Density of states near the Fermi level and work function of films with (11-20) faces that contain arsenic

The density of states near the Fermi level and work function given here for 13 films with (11-20) faces that contain arsenic come from r2SCAN calculations in VASP. Structures had been relaxed with PBEsol before these calculations.

```
crystal	crystal structure	film	DOS within 0.2 eV of the Fermi level (states/eV per atom)	work function (eV)
ZnGeAs2(11-20)	R3m	6.0 Å	0.36	5.312
NiAs(11-20)	–	7 Å, Ni at the surface	0.57	5.074
Co2AsI(11-20)	P-6m2	9.0 Å	0.84	4.652
LiSn2As2(11-20)	R-3m	6.0 Å	0.22	4.230
HfAs(11-20)	P6_3/mmc	7.5 Å	0.51	4.112
Hf2AsP(11-20)	P6_3/mmc	7.4 Å	0.49	4.035
ZrAs(11-20)	P6_3/mmc	7.6 Å	0.54	4.021
AlInSbAs(11-20)	R3m	7.8 Å	0.25	3.953
SrPdAs(11-20)	P6_3/mmc	4.2 Å	1.09	3.890
Ba2PdPtAs2(11-20)	–	9 Å, Pt at the surface	0.80	3.377
BaPdAs(11-20)	–	9 Å, Pd at the surface	0.70	3.271
SrMn2As2(11-20)	P-3m1	4.0 Å	0.38	3.180
Ba2CoPdAs2(11-20)	–	9 Å, Co at the surface	0.43	3.075
```

Knowing the density of states near the Fermi level says little here about the work function. Crystals that contain barium (3 in the table) average 3.241 eV in work function, the remaining ones 4.246 eV.